# Crystals of space group R3m that contain sulfur: transverse speed of sound, Poisson's ratio and density

This table collects transverse speed of sound, Poisson's ratio and density for 16 crystals of space group R3m that contain sulfur, each calculated with PET-OMAD-S in UPET 0.3.1.

| crystal | transverse speed of sound (km/s) | Poisson's ratio | density (g/cm³) |
|---|---|---|---|
| Hg4Te2SeS | 1.24 | 0.375 | 7.888 |
| Hg2SeS | 1.33 | 0.379 | 7.865 |
| CdHgTeS | 1.38 | 0.373 | 6.654 |
| Cd2Hg3Se2S3 | 1.44 | 0.383 | 6.793 |
| BeHg3SeS3 | 1.44 | 0.384 | 7.072 |
| NbAg3Te3S | 1.47 | 0.287 | 5.781 |
| Ga4CdBi4S | 1.55 | 0.326 | 6.907 |
| NbAg3TeS3 | 1.66 | 0.288 | 4.908 |
| InCdAsS | 2.01 | 0.332 | 5.218 |
| PtSn3SeS7 | 2.12 | 0.244 | 5.179 |
| ZnIn4As4S | 2.12 | 0.308 | 5.336 |
| Zn3Cd2SeS4 | 2.26 | 0.335 | 4.746 |
| Mg2Zn3TeS4 | 2.38 | 0.340 | 3.742 |
| GeS | 2.65 | 0.244 | 4.459 |
| MgAl3InCdS8 | 2.96 | 0.328 | 3.527 |
| NiS | 3.31 | 0.309 | 5.714 |

Hg4Te2SeS and MgAl3InCdS8 mark the two ends of the range in density, with 7.888 g/cm³ and 3.527 g/cm³. Crystals with a higher transverse speed of sound mostly have a lower density. The trend does not hold for NiS and NbAg3TeS3. Although the transverse speed of sound of NiS is higher (3.31 km/s versus 1.66 km/s), its density is higher (5.714 g/cm³ versus 4.908 g/cm³). Likewise, Ga4CdBi4S has a higher transverse speed of sound than CdHgTeS, 1.55 km/s compared with 1.38 km/s, while its density is higher, with 6.907 g/cm³ for Ga4CdBi4S and 6.654 g/cm³ for CdHgTeS. A mean density of 7.254 g/cm³ holds for the 5 crystals that contain mercury, against 5.047 g/cm³ for the rest.